### Progress table: volume per atom and density of states near the Fermi level of crystals of space group Pmm2

I have now computed volume per atom and density of states near the Fermi level for 12 crystals of space group Pmm2 with PBEsol, running VASP, and the results are collected in the following table. Unlike the other columns, the mean atomic mass needs no calculation beyond the formula.

```
crystal     mean atomic mass (u)  volume per atom (Å³)  DOS within 0.2 eV of the Fermi level (states/eV per atom)
SiSnPbC                       92                22.168                                                      0.296
HfTiCuBi3                    153                21.881                                                      0.707
Zr5Nb                         92                21.424                                                      1.140
GaBiTe2H2                     89                20.924                                                      0.280
TaMoSnC                      102                17.688                                                      0.503
ZrHfNb2Si4                    71                16.537                                                      0.457
Nb3Al2Mo3                     78                15.888                                                      0.901
VSn2SbO6                      51                14.144                                                      0.254
Ni3Cu3Sn2                     76                13.035                                                      0.508
Ni2WMo                        99                12.820                                                      0.843
TiAlNi6                       53                11.149                                                      0.805
ZrTiMo2N4                     48                10.207                                                      0.517
```

I see no clear relation between density of states near the Fermi level and mean atomic mass in this table. The density of states near the Fermi level ranges from 0.254 states/eV per atom for VSn2SbO6 to 1.140 states/eV per atom for Zr5Nb.